I calculated the surface energy and work function of 18 films that contain scandium with PBEsol, using Quantum ESPRESSO 7.5, and the values are collected in the table below.

| crystal | crystal structure | film | surface energy (J/m²) | work function (eV) |
|---|---|---|---|---|
| YSc2In3N6(100) | C2/m | 4.9 Å | 2.321 | 4.2 |
| Sc3Al2N5(100) | C2/m | 4.4 Å | 3.480 | 3.4 |
| Sc2InN3(100) | P2_1/m | 16.6 Å | 2.504 | 5.2 |
| Sc2CO(10-10) | R-3m | 5.6 Å | 2.838 | 3.7 |
| ScTaN2(11-20) | P6_3/mmc | 7.6 Å | 3.191 | 3.6 |
| ScSi(001) | Cmcm | 9.1 Å | 1.595 | 3.8 |
| ScCd(110) | CsCl type | 14.8 Å | 1.293 | 3.9 |
| ScTaGe4(110) | F222 | 6.6 Å | 1.531 | 4.5 |
| Sc4AlN5(100) | C2/m | 13.5 Å | 3.624 | 3.3 |
| YSc4N5(100) | C2/m | 4.6 Å | 3.344 | 3.8 |
| Sc2AlIn2N5(100) | C2/m | 13.7 Å | 2.649 | 5.1 |
| Y2Sc2AlPN4(010) | Imm2 | 6.8 Å | 1.168 | 3.1 |
| ScAuSi(11-20) | P-6m2 | 4.2 Å | 1.636 | 4.5 |
| ScIrSi3(100) | I4mm | 4.1 Å | 1.428 | 4.7 |
| ScGa4Mo2(101) | I4/mmm | 4.1 Å | 1.461 | 4.6 |
| ScTaPt2(010) | Amm2 | 8.7 Å | 1.876 | 4.0 |
| ScAlAg2(110) | Heusler | 6.9 Å | 1.343 | 4.0 |
| Sc4CdPb(11-20) | P-6m2 | 5.0 Å | 1.140 | 3.6 |

There is no pattern I can make out linking work function to surface energy for these crystals. The work function ranges from 3.1 eV for Y2Sc2AlPN4(010) up to 5.2 eV for Sc2InN3(100). The 3 crystals that contain indium have a mean work function of 4.8 eV. For the others it is 3.9 eV.